# Calculated bulk modulus, volume per atom and minimum direct gap of crystals that contain carbon

I calculated the bulk modulus, volume per atom and minimum direct gap of 8 crystals that contain carbon with GFN1-xTB, using tblite, and the values are collected below.

```
crystal          bulk modulus (GPa)  volume per atom (Å³)  minimum direct gap (eV)
Si5PbC6 (Cm)                  185.7                  12.1                    1.861
Si3PbC4 (Amm2)                176.5                  12.5                    2.034
Ge3C5 (P-43m)                 215.0                  10.4                    2.457
SiGeC14 (Imm2)                380.4                   7.1                    3.148
Si4SnC5 (I-4m2)               196.2                  11.7                    2.147
Si2CN4 (P2_1/m)               249.3                   9.4                    3.802
Si3SnC4 (Cm)                  191.3                  11.7                    2.745
GeC (wurtzite)                159.9                  12.4                    2.982
```

The volume per atom and the bulk modulus tend to run against each other: a larger volume per atom mostly comes with a lower bulk modulus. Si3PbC4 and GeC go against this. Si3PbC4 has the larger volume per atom of the two (12.5 Å³ against 12.4 Å³), but its bulk modulus of 176.5 GPa is higher than the 159.9 GPa of GeC. The largest volume per atom I found is that of Si3PbC4 (12.5 Å³). The smallest volume per atom is that of SiGeC14 (7.1 Å³).